Crystals of space group P4/nmm that contain nitrogen: formation energy and product of resistivity and mean free path

Here we have 11 crystals of space group P4/nmm that contain nitrogen, and the table gives their formation energy and product of resistivity and mean free path as we calculate them with PBEsol in VASP.

| crystal | formation energy (eV/atom) | resistivity × mean free path (×10⁻¹⁶ Ω m²) |
|---|---|---|
| MoSbN | 0.375 | 44.05 |
| HfNbN | -1.272 | 12.26 |
| HfTaN | -0.883 | 11.82 |
| ZrTaN | -0.880 | 11.06 |
| NbRuN | 0.014 | 10.59 |
| ZrWN | -0.302 | 9.93 |
| RuMoN | 0.229 | 9.29 |
| TaNbN | -0.841 | 9.22 |
| TaRuN | -0.689 | 8.68 |
| VWN | -0.482 | 8.32 |
| TiWN | -0.409 | 7.87 |

The product of resistivity and mean free path runs from 7.87 ×10⁻¹⁶ Ω m² for TiWN up to 44.05 ×10⁻¹⁶ Ω m² for MoSbN. Product of resistivity and mean free path goes up and down with no clear relation to formation energy in these crystals.